### Table of crystals that contain selenium with their formation energy and density

For 8 crystals that contain selenium, the table gives the formation energy and density that rev-vdW-DF2 calculations in VASP yield. The calculations do not produce the mean atomic mass. It follows from the formula.

<table>
<tr><th>crystal</th><th>structure</th><th>formation energy (eV/atom)</th><th>density (g/cm³)</th><th>mean atomic mass (u)</th></tr>
<tr><td>Pb3SeC</td><td>P3m1</td><td>0.4766</td><td>9.32</td><td>143</td></tr>
<tr><td>Pt3Te4Se2</td><td>R3</td><td>-0.3651</td><td>9.81</td><td>139</td></tr>
<tr><td>TiSnTeSe3</td><td>P2_1/m</td><td>-0.6142</td><td>5.74</td><td>89</td></tr>
<tr><td>Sc2GeTe2Se2</td><td>R3m</td><td>-1.0848</td><td>5.04</td><td>82</td></tr>
<tr><td>W3MoTe4Se4</td><td>Cm</td><td>-0.3293</td><td>8.76</td><td>123</td></tr>
<tr><td>ScSbTe2Se</td><td>R3m</td><td>-0.7823</td><td>5.80</td><td>100</td></tr>
<tr><td>Bi3Sb3Te3Se4S2</td><td>P1</td><td>-0.2587</td><td>6.63</td><td>117</td></tr>
<tr><td>TiSn3Se5S3</td><td>P3m1</td><td>-0.5885</td><td>5.15</td><td>75</td></tr>
</table>

Of all entries, Pt3Te4Se2 has the highest density, at 9.81 g/cm³, and Sc2GeTe2Se2 the lowest density, at 5.04 g/cm³. In most cases, a crystal with a higher mean atomic mass also shows a higher density. The tendency does not hold for Pb3SeC and Pt3Te4Se2. Although Pb3SeC has a higher mean atomic mass (143 u against 139 u), its density is lower than that of Pt3Te4Se2 (9.32 g/cm³ against 9.81 g/cm³). Each atom in Pb3SeC occupies 25.4 Å³, compared with 23.6 Å³ in Pt3Te4Se2. This larger volume per atom outweighs the heavier atoms of Pb3SeC and makes it the less dense crystal.